For 7 point defects in crystals that contain gallium I calculated the distance to the site's neighbours and change in volume per atom with WC, using SIESTA 5.4.2. The results are in the table.

```
crystal     crystal structure                      defect  mean distance to neighbours (Å)  change in volume (%)
AlGaIn2As4                R3m                    12.5% Ge                             2.53                -0.312
GaInO3               P6_3/mmc                    16.7% Ge                             2.00                -1.032
GaIn2P3                  P3m1                    16.7% Ge                             2.67                 1.763
GaAu                     Pnma                      25% Si                             2.72                -1.453
GaN               zinc blende  Sb-doped, cell of 32 atoms                             2.24                 3.854
GaIn3P4                   R3m                      25% Se                             2.61                 7.190
Ga5As3P2                I-4m2  Si-doped, cell of 30 atoms                             2.41                 0.276
```

Of all entries, GaIn3P4 with 25% Se comes out with the largest change in volume per atom (7.190 %). The smallest change in volume per atom is that of GaAu with 25% Si, at -1.453 %. Set side by side, the changes in volume per atom and distances to the site's neighbours of these crystals show no clear pattern. Taking only the 3 crystals that contain phosphorus, I get a mean change in volume per atom of 3.076 %, against 0.264 % for all other entries.